The table below lists ionisation energy and minimum direct gap for 7 sheets that contain tin, all calculated with PBEsol+D3 in GPAW. The structures used here had already been relaxed with PBE+D3(BJ).

| crystal | form | ionisation energy (eV) | minimum direct gap (eV) |
|---|---|---|---|
| GeSn2Se6 | single layer | 5.707 | 0.86 |
| SnSeS | 3 layers | 5.980 | 0.96 |
| SnO | 4 layers | 4.127 | 1.61 |
| SnS2 | 2 layers | 6.654 | 1.71 |
| SnPbI4 | 2 layers | 5.915 | 2.10 |
| Mg2SnBr6 | 2 layers | 6.258 | 2.95 |
| BaSnF4 | single layer | 5.610 | 4.40 |

Of all entries, BaSnF4 has the largest minimum direct gap, at 4.40 eV, and GeSn2Se6 the smallest, at 0.86 eV. The ionisation energy and the minimum direct gap appear to vary independently across this table. The ionisation energy hardly separates GeSn2Se6 (5.707 eV) from BaSnF4 (5.610 eV), while the minimum direct gap does: 0.86 eV for GeSn2Se6, 4.40 eV for BaSnF4.